**Density and volume per atom in a set of crystals of space group R-3m**

The table below lists the density and volume per atom of 9 crystals of space group R-3m, calculated with SevenNet-0+D3(BJ) in SevenNet. The mean atomic mass is obtained from the formula of each compound and is therefore not an outcome of the calculations.

| crystal | density (g/cm³) | mean atomic mass (u) | volume per atom (Å³) |
|---|---|---|---|
| CdI2 | 5.7 | 122.1 | 35.6 |
| Cs2O | 4.5 | 93.9 | 35.0 |
| TiSiO4 | 1.9 | 23.3 | 20.4 |
| CdCl2 | 4.0 | 61.1 | 25.4 |
| Cs2CdSe2O6 | 5.1 | 57.5 | 18.9 |
| Cs2CdTe2O6 | 5.4 | 66.3 | 20.2 |
| Cs2CdS2O6 | 4.7 | 48.9 | 17.3 |
| CdBr2 | 5.2 | 90.7 | 29.2 |
| MgSiN2 | 4.0 | 20.1 | 8.4 |

Among the entries, CdI2 has the highest density, at 5.7 g/cm³, and TiSiO4 has the lowest density, at 1.9 g/cm³. Ordering the crystals by density shows that the mean atomic mass mostly follows. Those with a higher density usually have a higher mean atomic mass. Against this tendency, Cs2CdSe2O6 has a higher density than Cs2O (5.1 g/cm³ and 4.5 g/cm³) but a lower mean atomic mass (57.5 u and 93.9 u). Since density is mean atomic mass over volume per atom, heavier atoms can be outweighed by a larger volume per atom. This is the case for Cs2O, whose volume per atom of 35.0 Å³ exceeds the 18.9 Å³ of Cs2CdSe2O6, making Cs2O the less dense of the two. The comparison between Cs2CdS2O6 and CdCl2 yields an additional exception, since Cs2CdS2O6 combines the higher density (4.7 g/cm³ versus 4.0 g/cm³) with a mean atomic mass that is lower than that of CdCl2 (48.9 u versus 61.1 u). CdCl2 is less dense than Cs2CdS2O6 even though its atoms are heavier. The reason is that they take up more room, with a volume per atom of 25.4 Å³ against 17.3 Å³. Separating out the 6 crystals that contain cadmium gives a mean density of 5.0 g/cm³ for this subset and 3.5 g/cm³ for the others.